### Computed mean nearest-neighbour distance and band gap for crystals that contain selenium

Here are 12 crystals that contain selenium. Their mean nearest-neighbour distance and band gap were calculated with r2SCAN in VASP 6.6.1.

```
crystal          structure  mean nearest-neighbour distance (Å)  band gap (eV)
CuWSe4                 P-1                                2.404            0.0
AlInSe3                 Cm                                2.516            1.1
Mg3Zn2Cd3Se8            Pm                                2.529            1.8
MgZnCd2Se4             R3m                                2.550            1.5
Cd3Se2S                 Cm                                2.594            1.2
ZnHg2PbSe4             R3m                                2.636            0.4
Mg5Se4S               Immm                                2.680            2.5
Cd8Te7Se              Pmm2                                2.794            1.0
ZnPbSe2               R-3m                                2.799            0.0
Y4P2Se3              P-6m2                                2.811            0.0
TlSe             rock salt                                3.007            0.0
KNaSe         half-Heusler                                3.162            2.5
```

Split the table: the 3 crystals that contain magnesium average 1.9 eV in band gap, the others 0.7 eV. In this set, the band gap shows no clear trend with the mean nearest-neighbour distance. Calculations like these don't show whether all of these crystals can be made, and some exist only on paper.